Crystals of three elements: formation energy and band gap

Here we collect calculated formation energy and band gap for 17 crystals of three elements. The calculations used PBEsol and were run in ABINIT 10.8.3. With PBEsol, calculated band gaps tend to be smaller than measured ones, so the values here should be read with that in mind.

| crystal | formation energy (eV/atom) | band gap (eV) |
|---|---|---|
| YGaO3 (Pnma) | -2.8173 | 4.0 |
| Zr3HfO8 (C222) | -3.5066 | 4.0 |
| NbAlO4 (P2/c) | -2.8948 | 3.2 |
| RbSnF3 (cubic perovskite) | -2.4120 | 1.5 |
| MgZn3Se4 (Cm) | -0.7863 | 1.4 |
| VGaO4 (P-42_1m) | -2.0824 | 0.7 |
| Ti3SiC4 (P-43m) | -0.0358 | 0.6 |
| TaVO5 (I4mm) | -2.4497 | 0.2 |
| Re2MoO9 (P-3m1) | -1.8201 | 0.0 |
| ZrTiAs2 (P-6m2) | -1.0954 | 0.0 |
| GaInSb2 (P3m1) | -0.0659 | 0.0 |
| AlSb2P3 (P3m1) | 0.0642 | 0.0 |
| Nb6AlAs (Pm-3) | -0.3086 | 0.0 |
| LiInTe2 (P3m1) | -0.5137 | 0.0 |
| LiNbSe3 (C2/m) | -0.7865 | 0.0 |
| TaNbSe5 (I4mm) | -0.2105 | 0.0 |
| Hf3AlC (Pm-3m) | -0.5226 | 0.0 |

The formation energy and the band gap tend to move in opposite directions here: a higher formation energy usually comes with a smaller band gap. The trend does not hold for Ti3SiC4 and Re2MoO9. The formation energy is -0.0358 eV/atom for Ti3SiC4 and -1.8201 eV/atom for Re2MoO9, while the band gap is 0.6 eV and 0.0 eV respectively, so the band gap of Ti3SiC4 is larger.